# Crystals that contain hafnium: effective electron mass, volume per atom and effective hole mass

The table covers 11 crystals that contain hafnium. For each one it lists the effective electron mass, volume per atom and effective hole mass, as calculated in VASP 6.6.1 with HSE06.

```
crystal,structure,electron mass (mₑ),volume per atom (Å³),hole mass (mₑ)
HfSiO4,I4_1/amd,3.16,10.661,2.28
La2MgHfO6,R-3,1.51,12.954,1.05
HfO2,P2_1/c,1.35,11.354,2.42
ZrHf2TiO8,C2/m,1.05,11.930,2.06
HfSe2,Pca2_1,0.85,22.579,0.27
HfS2,Pca2_1,0.79,19.482,0.37
Zr2HfSiC4,P3m1,0.54,14.703,1.08
HfZnN2,R-3m,0.51,11.063,0.56
HfCd4SiO8,P2/m,0.26,12.017,2.41
HfCd2Cu4SnS8,Amm2,0.23,21.485,0.59
HfIrAs,half-Heusler,0.07,18.548,0.15
```

- Here effective hole mass and volume per atom tend to go in opposite directions: where the effective hole mass is larger, the volume per atom is mostly smaller.
- Zr2HfSiC4 and HfZnN2 run against this: Zr2HfSiC4 has the larger effective hole mass (1.08 mₑ against 0.56 mₑ), yet its volume per atom is larger (14.703 Å³ against 11.063 Å³).
- The same thing happens for HfO2 and HfSiO4. Although HfO2 has the larger effective hole mass of the two (2.42 mₑ compared with 2.28 mₑ), its volume per atom (11.354 Å³) is larger than that of HfSiO4 (10.661 Å³).
- If we split the table, the 5 crystals that contain oxygen average 11.783 Å³ in volume per atom, and the rest average 17.977 Å³.